**Crystals that contain molybdenum and their calculated band gaps**

Below are the band gaps of 11 crystals that contain molybdenum. They were calculated with MS2. The program was GPAW 26.7.0. The crystal structures had been relaxed beforehand with a different method, rev-vdW-DF2. The column for mean atomic mass needs no calculation. It is taken from the chemical formula.

```
crystal     structure  band gap (eV)  mean atomic mass (u)
TaMo3Te7Se       P3m1          0.000                 120.1
MoTeSe         P6_3mc          0.735                 100.8
WMo3Te3Se5       P3m1          0.465                 104.1
ZrMoSe4         P-6m2          0.000                  83.8
Mo2TeSe2S        P3m1          0.574                  84.9
WMoSe2S2        P-6m2          0.537                  83.6
WMoO6            Amm2          0.282                  47.0
Mo3SnTe7Se       P3m1          0.000                 114.9
WMoSe4          P-6m2          1.026                  99.3
WMoP2I2         P-6m2          0.000                  99.3
ReMoSe4         P-6m2          0.000                  99.7
```

The mean atomic mass does not follow the band gap in any clear way here. The calculations do not settle whether all of these crystals can be made. Some of them are purely hypothetical.